Results for crystals of space group R-3m that contain nickel: density, density of states near the Fermi level, formation energy and volume per atom

This table gives the density, density of states near the Fermi level, formation energy and volume per atom for 7 crystals of space group R-3m that contain nickel. The values come from calculations with r2SCAN+rVV10, done in the unnamed plane-wave code.

| crystal | density (g/cm³) | DOS within 0.2 eV of the Fermi level (states/eV per atom) | formation energy (eV/atom) | volume per atom (Å³) |
|---|---|---|---|---|
| TiNiSi4 | 4.17 | 0.3 | -0.359 | 14.53 |
| FeNiSi4 | 4.95 | 0.4 | -0.301 | 12.68 |
| CoNiSi4 | 5.06 | 0.2 | -0.443 | 12.59 |
| NiPdSi4 | 5.32 | 0.3 | -0.231 | 14.43 |
| TaNiSi4 | 6.65 | 0.4 | -0.211 | 14.65 |
| NiIrSi4 | 7.13 | 0.2 | -0.442 | 14.09 |
| MgGa3Ni4 | 8.01 | 0.4 | -0.362 | 12.13 |

Crystals with a higher formation energy mostly have a larger volume per atom as well. There are exceptions. The tendency fails for FeNiSi4 and TiNiSi4. Of the two, FeNiSi4 has the higher formation energy, with -0.301 eV/atom against -0.359 eV/atom. But the volume per atom of FeNiSi4 is smaller: 12.68 Å³ against 14.53 Å³. At the top of the range in formation energy stands TaNiSi4, with -0.211 eV/atom. At the bottom stands CoNiSi4, with -0.443 eV/atom.